# Work function and density of states near the Fermi level in a set of films with (100) faces

We calculated the work function and density of states near the Fermi level of 8 films with (100) faces with PBE, using Quantum ESPRESSO. The results are summarized in the table.

```json
[
  {"crystal": "Y2AlSi2(100)", "crystal structure": "Immm", "film": "6.1 Å", "work function (eV)": 3.6, "DOS within 0.2 eV of the Fermi level (states/eV per atom)": 0.74},
  {"crystal": "Ti5Al2Cu3(100)", "crystal structure": "–", "film": "8 Å, Al at the surface", "work function (eV)": 3.8, "DOS within 0.2 eV of the Fermi level (states/eV per atom)": 0.92},
  {"crystal": "Hf2AlNi2(100)", "crystal structure": "P4/mbm", "film": "7.0 Å", "work function (eV)": 3.9, "DOS within 0.2 eV of the Fermi level (states/eV per atom)": 0.77},
  {"crystal": "LaRhSi3(100)", "crystal structure": "I4mm", "film": "4.3 Å", "work function (eV)": 4.1, "DOS within 0.2 eV of the Fermi level (states/eV per atom)": 0.67},
  {"crystal": "TiTaSi2(100)", "crystal structure": "–", "film": "7 Å, Ti at the surface", "work function (eV)": 4.1, "DOS within 0.2 eV of the Fermi level (states/eV per atom)": 0.72},
  {"crystal": "PtBi2(100)", "crystal structure": "I4/mmm", "film": "6.8 Å", "work function (eV)": 4.3, "DOS within 0.2 eV of the Fermi level (states/eV per atom)": 0.60},
  {"crystal": "Cu6Pt(100)", "crystal structure": "C2/m", "film": "8.6 Å", "work function (eV)": 4.6, "DOS within 0.2 eV of the Fermi level (states/eV per atom)": 0.37},
  {"crystal": "NiSi(100)", "crystal structure": "Pnma", "film": "5.2 Å", "work function (eV)": 4.9, "DOS within 0.2 eV of the Fermi level (states/eV per atom)": 0.72}
]
```

The density of states near the Fermi level ranges from 0.37 states/eV per atom for Cu6Pt(100) to 0.92 states/eV per atom for Ti5Al2Cu3(100). On the whole, the density of states near the Fermi level and the work function move in opposite directions: a higher density of states near the Fermi level mostly goes with a smaller work function. Compare NiSi(100) with PtBi2(100): the density of states near the Fermi level is 0.72 states/eV per atom for NiSi(100) and 0.60 states/eV per atom for PtBi2(100), so NiSi(100) has the higher density of states near the Fermi level. Its work function, however, is larger, 4.9 eV against 4.3 eV.